## The band gap, density and mean nearest-neighbour distance of crystals of space group Pm that contain oxygen

The table below lists the band gap, density and mean nearest-neighbour distance of 7 crystals of space group Pm that contain oxygen, as calculated with PBE in VASP 6.6.1. Note the difference in kind: the mean atomic mass comes from the formula, not from the calculations.

| crystal | band gap (eV) | density (g/cm³) | mean atomic mass (u) | mean nearest-neighbour distance (Å) |
|---|---|---|---|---|
| ZrTi3O8 | 2.8 | 2.786 | 30 | 1.8720 |
| Ca2ZnCdO4 | 1.5 | 4.143 | 40 | 2.1233 |
| Sr2VSbO6 | 0.0 | 4.518 | 44 | 1.9964 |
| Zr3TiS2O6 | 1.6 | 4.537 | 40 | 2.0941 |
| Zn2CdCuO4 | 0.0 | 5.806 | 46 | 2.0160 |
| Al2In2CdHgO8 | 0.5 | 6.701 | 52 | 2.0179 |
| NbIr2MoO8 | 0.0 | 8.503 | 58 | 1.9886 |

On the whole, the mean atomic mass is lower where the band gap is larger, though the tendency is not without exceptions. The tendency has exceptions. One is Al2In2CdHgO8, which has a larger band gap than Sr2VSbO6 (0.5 eV against 0.0 eV) but a mean atomic mass of 52 u, higher than the 44 u of Sr2VSbO6.